Sheets that contain bromine and their calculated band gap and mean nearest-neighbour distance

The following table summarises the band gap and mean nearest-neighbour distance of 11 sheets that contain bromine, each calculated with LDA as implemented in VASP 6.6.1.

```
crystal                              form  band gap (eV)  mean nearest-neighbour distance (Å)
CdBr2       parallel, Br over a deeper Br           2.97                               2.7426
Cd4IBr5Cl2                   single layer           2.98                               2.7056
BiSBr                        single layer           1.55                               2.8070
CoWS2Br2                     single layer           0.00                               2.3689
Sb2IBrO2                         2 layers           1.05                               2.5494
CoSBr                        single layer           0.00                               2.2436
TiBr3                        single layer           0.00                               2.5272
NiSBr                        single layer           0.00                               2.2577
GaSBr                        single layer           1.32                               2.4264
LuSBr                        single layer           2.70                               2.6386
CrCoS2Br2                    single layer           0.00                               2.2994
```

If the table is split into the 3 crystals that contain cobalt and the others, the mean band gap is 0.00 eV for the first group and 1.57 eV for the second. Looking down the table, one sees that the band gap mostly follows the mean nearest-neighbour distance: crystals with a larger mean nearest-neighbour distance usually have a larger band gap. A comparison of BiSBr with Cd4IBr5Cl2 runs against this tendency: BiSBr has a larger mean nearest-neighbour distance (2.8070 Å against 2.7056 Å), and yet its band gap, 1.55 eV, is smaller than the 2.98 eV of Cd4IBr5Cl2.